The table lists mean nearest-neighbour distance, minimum optical phonon frequency and maximum zone-centre phonon frequency without LO shift for 9 crystals that contain strontium. I calculated all values with PBEsol in VASP.

| crystal | mean nearest-neighbour distance (Å) | min. optical phonon at Γ (cm⁻¹) | max. phonon at Γ, no LO shift (cm⁻¹) |
|---|---|---|---|
| BaSrFeH6 (F-43m) | 1.852 | 117.20 | 1640 |
| SrZnO2 (R-3m) | 1.940 | 117.39 | 753 |
| Sr4SnPbO8 (C2/m) | 2.171 | -62.37 | 676 |
| NaSr2AuO4 (P4/mmm) | 2.191 | 62.02 | 652 |
| SrZnSbF (P4/nmm) | 2.608 | 42.42 | 259 |
| SrLi2Ga2 (I4/mmm) | 2.690 | 74.10 | 353 |
| SrSn2P2 (P-3m1) | 2.752 | 37.76 | 252 |
| SrMg2Si2 (P-3m1) | 2.798 | 124.88 | 284 |
| Sr2AsI (R-3m) | 3.168 | 58.85 | 152 |

Crystals with a larger mean nearest-neighbour distance mostly have a lower maximum zone-centre phonon frequency without LO shift. Compare SrLi2Ga2 and SrZnSbF. The mean nearest-neighbour distance of SrLi2Ga2 is larger (2.690 Å against 2.608 Å), but its maximum zone-centre phonon frequency without LO shift, 353 cm⁻¹, is higher than that of SrZnSbF, 259 cm⁻¹. The mean nearest-neighbour distance ranges from 1.852 Å for BaSrFeH6 to 3.168 Å for Sr2AsI.

Negative values in the table stand for imaginary frequencies. Where one appears, I take the structure to be unstable in this form.